# Distance to the site's neighbours, substitution energy and change in volume per atom of point defects in crystals that contain fluorine

Calculated values of distance to the site's neighbours, substitution energy and change in volume per atom are given for 15 point defects in crystals that contain fluorine. All calculations were carried out in UPET at the PET-OMat-S level.

| crystal | crystal structure | defect | mean distance to neighbours (Å) | substitution energy (eV) | change in volume (%) |
|---|---|---|---|---|---|
| PaNa3F8 | I4/mmm | Ba-doped, cell of 24 atoms | 2.618 | -1.503 | 9.9 |
| CaF2 | fluorite | Te-doped, cell of 24 atoms | 2.553 | 9.463 | 4.5 |
| ZnSnF6 | Pm | Pb-doped, cell of 32 atoms | 2.135 | 2.641 | 2.0 |
| KNaTiF6 | F-43m | Rb-doped, cell of 36 atoms | 3.022 | 0.005 | 0.9 |
| NaInF4 | R-3m | Cd-doped, cell of 24 atoms | 2.322 | 3.769 | 0.4 |
| CaCdF4 | P4/mmm | Na-doped, cell of 24 atoms | 2.472 | 1.275 | 0.3 |
| AlF3 | ReO3 type | Ti-doped, cell of 32 atoms | 1.954 | 1.321 | 0.0 |
| YF3 | ReO3 type | Sn-doped, cell of 32 atoms | 2.182 | 7.772 | -0.1 |
| TaTeF2 | P4/mmm | Br-doped, cell of 32 atoms | 2.747 | -0.720 | -0.3 |
| RbZnF3 | cubic perovskite | Al-doped, cell of 40 atoms | 1.860 | -3.061 | -0.3 |
| CsCdF3 | R-3m | Ba-doped, +3% biaxial strain in the (111) plane, cell of 40 atoms | 3.029 | -2.362 | -0.4 |
| BaSrF4 | R-3m | Ca-doped, cell of 24 atoms | 2.501 | 0.325 | -1.9 |
| KAgGeF6 | F-43m | Al-doped, cell of 36 atoms | 1.853 | -2.939 | -2.6 |
| BaCaF4 | R-3m | Na-doped, cell of 24 atoms | 2.637 | 5.990 | -3.0 |
| BaF2 | fluorite | Y-doped, cell of 24 atoms | 2.362 | 1.313 | -4.2 |

The highest substitution energy in the table is found for Te-doped CaF2 (9.463 eV), the lowest for Al-doped RbZnF3 (-3.061 eV). When the crystals are ordered by change in volume per atom, the values of the substitution energy show no clear trend. When the table is divided into the 3 crystals that contain calcium and the rest, mean values of the substitution energy of 5.576 eV and 0.547 eV are found. Neutral defects are considered, with energies referenced to the pure elements for the atoms exchanged.